# Computed distance to the site's neighbours and change in volume per atom of point defects in crystals that contain gallium

The following table collects the calculated distance to the site's neighbours and change in volume per atom of 18 point defects in crystals that contain gallium. The calculations were carried out in GPAW at the r2SCAN level.

| crystal | crystal structure | defect | mean distance to neighbours (Å) | change in volume (%) |
|---|---|---|---|---|
| Al5GaAs6 | Pmm2 | C-doped, cell of 24 atoms | 2.0155 | −5.064 |
| BaGa2H2 | P-3m1 | F-doped, cell of 30 atoms | 2.0820 | 1.094 |
| Ga2InAs3 | Pmm2 | 16.7% C | 2.0986 | −9.233 |
| Ga3AlAs4 | P-42m | Fe-doped, −1.2% biaxial strain in the (001) plane, cell of 32 atoms | 2.4256 | −0.008 |
| GaCuSe2 | I-42d | Mo-doped, cell of 32 atoms | 2.4305 | 1.972 |
| AlGa4As2P3 | Imm2 | 25% Ge | 2.4388 | 1.266 |
| AlGaInAs3 | P3m1 | 25% Si | 2.4503 | 0.292 |
| Ga2SbAs | Pmm2 | 25% Ge, −0.8% biaxial strain in the (100) plane | 2.4512 | −1.486 |
| Al2GaP3 | P3m1 | 16.7% Si | 2.4795 | 1.666 |
| Al3GaS6 | R3 | 16.7% P | 2.5316 | 2.836 |
| Ga3SbAs2 | P3m1 | Sn-doped, cell of 36 atoms | 2.5753 | −0.282 |
| GaInSb2 | P3m1 | S-doped, cell of 36 atoms | 2.6097 | −0.938 |
| AlGa3Sb4 | P3m1 | 25% Sn | 2.6659 | 0.156 |
| Ga3In2As5 | R3m | Pb-doped, cell of 30 atoms | 2.7243 | 1.885 |
| YTi2Ga4 | I4/mmm | 25% Si | 2.7538 | −2.423 |
| NbGa3 | I4/mmm | 20% Mo | 2.8011 | −0.929 |
| GaIn2Te3 | P-3m1 | 12.5% Sn | 3.1112 | 0.757 |
| NaGa4 | I4/mmm | Cd-doped, cell of 25 atoms | 3.3539 | 0.185 |

With respect to the change in volume per atom, the extremes are Al3GaS6 with 16.7% P at 2.836 % and Ga2InAs3 with 16.7% C at −9.233 %. No systematic dependence of the distance to the site's neighbours on the change in volume per atom can be discerned among the crystals listed.